**Calculated maximum shift of a host atom, outward shift of the neighbours and defect formation energy for point defects in crystals that contain phosphorus**

We calculated the maximum shift of a host atom, outward shift of the neighbours and defect formation energy of 10 point defects in crystals that contain phosphorus with PBE. The calculations were run in VASP 6.6.1, and the results are collected in the table below.

<table>
<tr><th>crystal</th><th>crystal structure</th><th>defect</th><th>max. shift of a host atom (Å)</th><th>mean outward shift of neighbours (Å)</th><th>defect formation energy (eV)</th></tr>
<tr><td>Ga3PO7</td><td>R3m</td><td>O vacancy (2-fold site), cell of 32 atoms</td><td>0.488</td><td>−0.2</td><td>4.016</td></tr>
<tr><td>Al4AsP3</td><td>Amm2</td><td>Al-on-As antisite, cell of 32 atoms</td><td>0.131</td><td>0.1</td><td>3.807</td></tr>
<tr><td>Al5In2P7</td><td>R3m</td><td>In vacancy (site 1 of 2), cell of 41 atoms</td><td>0.424</td><td>−0.3</td><td>3.592</td></tr>
<tr><td>LiCu2P2</td><td>I4/mmm</td><td>P-on-Li antisite, cell of 25 atoms</td><td>0.401</td><td>0.0</td><td>3.221</td></tr>
<tr><td>Ga3As2P</td><td>P3m1</td><td>P vacancy, cell of 23 atoms</td><td>0.558</td><td>−0.1</td><td>2.890</td></tr>
<tr><td>Ga6Sb2As3P</td><td>Pmm2</td><td>Ga vacancy (site 5 of 6), cell of 23 atoms</td><td>1.020</td><td>−0.4</td><td>2.243</td></tr>
<tr><td>AlGa3B2P6</td><td>Pm</td><td>P-on-Ga antisite (site 2 of 3), cell of 24 atoms</td><td>0.173</td><td>0.0</td><td>1.943</td></tr>
<tr><td>ZrTiPTe2</td><td>–</td><td>Te vacancy (next to 1 Ti and 2 Zr), sheet, cell of 19 atoms</td><td>0.147</td><td>0.1</td><td>1.905</td></tr>
<tr><td>Al2Ga2Sb2AsP</td><td>Pm</td><td>Al-on-Sb antisite (site 2 of 2), cell of 32 atoms</td><td>0.200</td><td>−0.1</td><td>1.674</td></tr>
<tr><td>Al6P5N</td><td>P31m</td><td>N-on-P antisite (site 1 of 2), cell of 36 atoms</td><td>0.345</td><td>−0.3</td><td>−0.440</td></tr>
</table>

Of the crystals listed, the O vacancy in Ga3PO7 has the highest defect formation energy, at 4.016 eV, and the N-on-P antisite in Al6P5N has the lowest defect formation energy, at −0.440 eV. In this table the defect formation energy and the maximum shift of a host atom show no clear relation to each other.

The defects are neutral, and their energies are for atoms exchanged with the pure elements.